### Results for films with (110) faces: band gap, mean nearest-neighbour distance and electron affinity

The following table holds the band gap, mean nearest-neighbour distance and electron affinity of 6 films with (110) faces. All values come from calculations with PBE in the unnamed code.

\begin{tabular}{lrrrrr}
\hline
crystal & crystal structure & film & band gap (eV) & mean nearest-neighbour distance (Å) & electron affinity (eV) \\
\hline
B7P5N2(110) & – & 11 Å, N at the surface & 0.388 & 1.8039 & 4.60 \\
InAs(110) & – & 13 Å, As at the surface & 0.491 & 2.6612 & 4.36 \\
AgGaS2(110) & – & 8 Å, S at the surface & 1.637 & 2.3192 & 4.32 \\
Ga5Bi2Sb3(110) & – & 11 Å, Bi at the surface & 0.312 & 2.6861 & 3.79 \\
NaGe2N3(110) & Cmc2\_1 & 10.1 Å & 1.882 & 1.9133 & 2.79 \\
K2MgMnF6(110) & C2/m & 12.4 Å & 2.203 & 2.1319 & 1.27 \\
\hline
\end{tabular}

Sorting by band gap, we find that the electron affinity mostly falls as the band gap rises. A case that does not fit is the comparison of InAs(110) (band gap 0.491 eV, electron affinity 4.36 eV) with Ga5Bi2Sb3(110) (band gap 0.312 eV, electron affinity 3.79 eV), where the larger band gap is accompanied by a larger electron affinity. The band gap is largest for K2MgMnF6(110), at 2.203 eV, and smallest for Ga5Bi2Sb3(110), at 0.312 eV.